# Calculated Poisson's ratio, elastic constant C44, elastic constant C13 and elastic constant C33 of crystals of two elements

Calculations with r2SCAN+D3(BJ) in VASP provide the Poisson's ratio, elastic constant C44, elastic constant C13 and elastic constant C33 of 17 crystals of two elements, which are set out in the table below.

```
crystal,structure,Poisson's ratio,C44 (GPa),C13 (GPa),C33 (GPa)
CuBr,wurtzite,0.41,9.0,41.49,85.8
CdSe,NiAs type,0.40,8.8,52.91,127.5
HgCl,I4/mmm,0.38,8.9,19.56,82.4
HgBr,I4/mmm,0.36,8.2,16.34,96.3
HgF,I4/mmm,0.36,13.2,56.25,218.2
LiBr,wurtzite,0.36,6.9,16.88,34.3
AuCl,P4_2/ncm,0.35,9.0,16.18,23.2
CuI,wurtzite,0.35,12.5,29.27,92.7
Mg3P2,P-3m1,0.29,36.4,32.94,116.4
CO2,rutile,0.29,9.9,9.73,18.2
AlSb,wurtzite,0.27,25.4,27.27,122.6
GaN,wurtzite,0.26,100.5,102.50,382.5
BiSb7,R3m,0.23,31.9,24.08,40.4
PtSe2,CdI2 type,0.22,27.1,29.89,22.4
MoSe2,P6_3/mmc,0.22,16.7,11.80,53.5
WSe2,R3m,0.22,15.4,13.66,48.5
HO,P4_12_12,0.22,16.2,12.82,34.6
```

Looking across the table, the elastic constant C33 is mostly higher where the elastic constant C13 is higher, even if this does not hold for every pair of crystals. The comparison between PtSe2 and HgBr does not fit this picture. The elastic constant C13 of PtSe2 is 29.89 GPa, higher than the 16.34 GPa of HgBr, but the elastic constant C33 of PtSe2 is lower, at 22.4 GPa compared with 96.3 GPa. Along HgF 218.2 GPa, HgCl 82.4 GPa, HgBr 96.3 GPa, where the changing element moves down its group, the elastic constant C33 goes up at some steps and down at others. Of all the crystals listed, GaN shows the highest elastic constant C33 (382.5 GPa), while the lowest elastic constant C33 belongs to CO2 (18.2 GPa).